# Crystals that contain oxygen: shear modulus, bulk modulus and volume per atom

For 15 crystals that contain oxygen, the shear modulus, bulk modulus and volume per atom were computed at the rigid-ion Morse level with LAMMPS. The table gives the results.

\begin{tabular}{lrrrr}
\hline
crystal & structure & shear modulus (GPa) & bulk modulus (GPa) & volume per atom (Å³) \\
\hline
ZrO2 & Pca2\_1 & 154.28 & 283 & 11.41 \\
BaSrCa2Ti4O12 & I4/mmm & 94.66 & 170 & 11.93 \\
SiGe2SnO8 & Cmm2 & 144.16 & 270 & 9.73 \\
Mg2Ge3O8 & C2/m & 58.63 & 160 & 10.55 \\
Mg3ZnO4 & P3m1 & 32.88 & 128 & 11.95 \\
CoSnO3 & R32 & 73.81 & 153 & 11.38 \\
BaZrAl2O6 & P2\_1/c & 71.35 & 145 & 13.27 \\
Mg2SiO4 & spinel & 98.75 & 182 & 9.68 \\
Ti2AlCuO6 & R3 & 80.57 & 188 & 9.50 \\
BaCaTi2O6 & Fm-3m & 95.37 & 168 & 12.16 \\
MgCo2O3 & Imm2 & 31.99 & 119 & 12.05 \\
Sr2ZrTiO6 & P4/mmm & 97.40 & 174 & 13.21 \\
CaMgSn2O6 & R3 & 65.76 & 138 & 12.39 \\
BaSrZrTiO6 & F-43m & 90.66 & 171 & 13.44 \\
GeSn3O8 & C2/m & 125.95 & 229 & 11.28 \\
\hline
\end{tabular}

Crystals with a higher bulk modulus mostly have a higher shear modulus as well. Ti2AlCuO6 and BaCaTi2O6 go against this tendency. Ti2AlCuO6 has the higher bulk modulus (188 GPa against 168 GPa), yet its shear modulus, 80.57 GPa, is lower than that of BaCaTi2O6, 95.37 GPa.

A further exception is Mg2Ge3O8: its bulk modulus of 160 GPa is higher than the 145 GPa of BaZrAl2O6, yet its shear modulus (58.63 GPa) is lower than that of BaZrAl2O6 (71.35 GPa). The mean shear modulus is 57.60 GPa for the 5 crystals that contain magnesium and 102.82 GPa for the remaining ones.

Some of these crystals exist only on paper, and calculations like these cannot show which of them can be made.